## Table of density and shear modulus for crystals of space group R3

MACE-MPA-0 calculations in MACE 0.3.16 gave the density and shear modulus listed here for 12 crystals of space group R3.

| crystal | density (g/cm³) | shear modulus (GPa) |
|---|---|---|
| BaCo2AsPO8 | 4.67 | 37 |
| Sc2TiInO6 | 4.85 | 62 |
| La3ScO6 | 5.19 | 44 |
| GaIn6As7 | 5.27 | 22 |
| VCr2AlSe6 | 5.28 | 36 |
| TiCoNiSnO6 | 5.69 | 72 |
| Li2VOsO6 | 5.83 | 68 |
| VIn3O6 | 6.55 | 61 |
| HfAl2SnO6 | 6.69 | 65 |
| ZnIn2SnO6 | 6.77 | 54 |
| Ni3RuSi3Ge | 7.44 | 67 |
| ZnSnBi2O6 | 8.27 | 16 |

The highest density belongs to ZnSnBi2O6 at 8.27 g/cm³, the lowest density to BaCo2AsPO8 at 4.67 g/cm³. There is no clear link between density and shear modulus here. Mean density: 6.86 g/cm³ for the 4 crystals that contain tin, 5.63 g/cm³ for the others.